The table brings together 12 point defects in crystals that contain barium and their distance to the site's neighbours and change in volume per atom, every figure the result of a calculation with HSE06, run in the unnamed code.

```
crystal     crystal structure                      defect  mean distance to neighbours (Å)  change in volume (%)
BaZn2O3                  Immm                      10% In                           2.1501                  3.07
Ba2LaTaO6                 R-3   P-doped, cell of 30 atoms                           2.5787                  3.84
BaAgSeF                P4/nmm  Rb-doped, cell of 32 atoms                           2.8206                  1.40
Ba2SnO4                I4/mmm  Si-doped, cell of 35 atoms                           1.8602                 -3.24
BaAl2Se2S2               Cccm                      25% As                           2.4608                  0.53
Ba3Al3Ga2            P6_3/mmc  Li-doped, cell of 32 atoms                           2.6944                  0.97
BaCo2Ge2               I4/mmm                      10% Zn                           2.4252                  1.69
BaNiO2                   Cmcm                      25% Al                           1.8398                  0.55
BaNb4O6                P4/mmm  Sb-doped, cell of 33 atoms                           2.2279                  2.94
BaScCuSe3                Cmcm  As-doped, cell of 36 atoms                           2.3851                 -0.03
Ba6NO3F2                 C2/m   K-doped, cell of 36 atoms                           2.9051                  0.11
BaNiO3                 P6_3mc  Pt-doped, cell of 30 atoms                           2.0043                  2.87
```

For distance to the site's neighbours, K-doped Ba6NO3F2 sits at the upper end of the table with 2.9051 Å and BaNiO2 with 25% Al at the lower end with 1.8398 Å. There is no obvious pattern linking the distance to the site's neighbours to the change in volume per atom in this set.